# Electron affinity, band gap and ionisation energy of single layers that contain bromine

This table holds calculated electron affinity, band gap and ionisation energy for 13 single layers that contain bromine. The method was HSE06, run in Quantum ESPRESSO. Before these calculations, each crystal structure had been relaxed with PBEsol.

```
crystal     electron affinity (eV)  band gap (eV)  ionisation energy (eV)
LiBr                          1.65          6.477                     8.1
CaMg2Br6                      2.27          5.894                     8.2
CdBr2                         3.55          4.380                     7.9
MnCdBr2Cl2                    3.49          4.093                     7.6
CrBr2Cl                       4.38          3.233                     7.6
CuBr                          3.11          3.206                     6.3
CrBr3                         4.33          3.079                     7.4
AgBr                          4.20          2.953                     7.2
NiBr2                         4.36          2.708                     7.1
CrIBr2                        4.47          2.574                     7.0
CrFeBr6                       5.17          2.498                     7.7
CrCoS2Br2                     5.24          1.401                     6.6
AuBr                          5.36          1.234                     6.6
```

LiBr has the largest band gap in the table, at 6.477 eV. AuBr has the smallest band gap, at 1.234 eV. Crystals with a larger band gap tend to have a smaller electron affinity. The rule is not strict. CrBr2Cl is an exception. Its band gap is larger than that of AgBr (3.233 eV against 2.953 eV). Yet its electron affinity is larger: 4.38 eV against 4.20 eV.